Computed elastic constant C44 and longitudinal speed of sound for crystals of three elements

Here are 10 crystals of three elements, each with its elastic constant C44 and longitudinal speed of sound as calculated with SevenNet-0 in SevenNet 0.13.0.

```
crystal,structure,C44 (GPa),longitudinal speed of sound (km/s)
GePb3S4,P4/mmm,15,3.52
TiNiGe,half-Heusler,33,5.37
NaScF4,R-3m,33,5.59
ZnNiAg,P-62m,36,3.95
Co2NiCu,P-6m2,52,5.92
YInO3,R32,56,6.06
Co3Ni3Cu2,P4mm,77,5.13
Al2FeRu,P4/mmm,98,5.91
ScZrC2,R-3m,130,8.50
AlB4N5,R3m,135,13.23
```

The range of longitudinal speed of sound runs from 3.52 km/s for GePb3S4 up to 13.23 km/s for AlB4N5. Crystals with a higher longitudinal speed of sound tend to have a higher elastic constant C44 as well. Compare NaScF4 and Co3Ni3Cu2. The longitudinal speed of sound is 5.59 km/s for NaScF4 and 5.13 km/s for Co3Ni3Cu2, so NaScF4 has the higher longitudinal speed of sound. Still, its elastic constant C44 of 33 GPa is lower than the 77 GPa of Co3Ni3Cu2.